We calculated the minimum direct gaps of 10 crystals that contain oxygen with HSE06@PBE, using GPAW 26.7.0. The results are collected in the table. The crystal structures had been relaxed with PBE before these calculations. The mean atomic mass in the table is not a result of the calculations. It follows directly from the formula.

```json
[
  {"crystal": "Ba2SnPbO6", "structure": "C2/m", "minimum direct gap (eV)": 1.0, "mean atomic mass (u)": 70},
  {"crystal": "LaZnPO", "structure": "P4/nmm", "minimum direct gap (eV)": 1.5, "mean atomic mass (u)": 63},
  {"crystal": "WO3", "structure": "P6/mmm", "minimum direct gap (eV)": 2.9, "mean atomic mass (u)": 58},
  {"crystal": "Cs2Na2Sb2O5", "structure": "Cm", "minimum direct gap (eV)": 3.9, "mean atomic mass (u)": 58},
  {"crystal": "HfSn3O8", "structure": "Pmmm", "minimum direct gap (eV)": 3.0, "mean atomic mass (u)": 55},
  {"crystal": "KLiTa2O6", "structure": "R3", "minimum direct gap (eV)": 4.5, "mean atomic mass (u)": 50},
  {"crystal": "Zr3GeO8", "structure": "I-42m", "minimum direct gap (eV)": 6.1, "mean atomic mass (u)": 40},
  {"crystal": "Li2TaPO6", "structure": "R3", "minimum direct gap (eV)": 5.7, "mean atomic mass (u)": 32},
  {"crystal": "ZrSiO4", "structure": "R-3m", "minimum direct gap (eV)": 5.5, "mean atomic mass (u)": 31},
  {"crystal": "Ba2MgB6O12", "structure": "R-3", "minimum direct gap (eV)": 7.3, "mean atomic mass (u)": 26}
]
```

The minimum direct gap ranges from 1.0 eV for Ba2SnPbO6 to 7.3 eV for Ba2MgB6O12. On the whole, a larger minimum direct gap goes together with a lower mean atomic mass in this table. The tendency does not hold for Zr3GeO8 and ZrSiO4. With 6.1 eV against 5.5 eV, Zr3GeO8 has the larger minimum direct gap, but with 40 u against 31 u, its mean atomic mass is higher.